Crystals that contain oxygen: minimum direct gap, Poisson's ratio and effective electron mass

What we had here were 14 crystals that contain oxygen, and for each of them we calculated the minimum direct gap, Poisson's ratio and effective electron mass with PBE, using VASP 6.6.1.

```
crystal              minimum direct gap (eV)  Poisson's ratio  electron mass (mₑ)
Ba2MgTeO6 (Fm-3m)                       1.82           0.2407                0.33
BaSrHfTiO6 (Pmmm)                       2.41           0.2433                0.68
BaSr2Ti2SnO9 (P3m1)                     2.55           0.2438                1.26
BaBe3O4 (P-62c)                         4.35           0.2589                0.48
BaSrZr2O6 (Pmm2)                        3.51           0.2624                0.60
TaSbO4 (Cmmm)                           1.02           0.3164                0.46
In2SiGeO7 (Cm)                          2.24           0.3275                0.29
LaYGa2O6 (P-3m1)                        2.74           0.3287                0.37
ZrHfGe2O8 (C222)                        2.82           0.3490                0.56
ScAlAg2O4 (P-3m1)                       2.21           0.3493                0.47
Li2PbO2 (C2/c)                          2.52           0.3501                0.61
HfGeO4 (P2/c)                           3.83           0.3592                0.53
NbCuO3 (R-3c)                           0.37           0.3838                0.53
Hf3TiO8 (P-43m)                         3.43           0.3924                2.22
```

Looking down the Poisson's ratio column, Hf3TiO8 came out on top with 0.3924, while Ba2MgTeO6 was at the other end with 0.2407. Put side by side, Poisson's ratio and effective electron mass showed no clear relation for these crystals.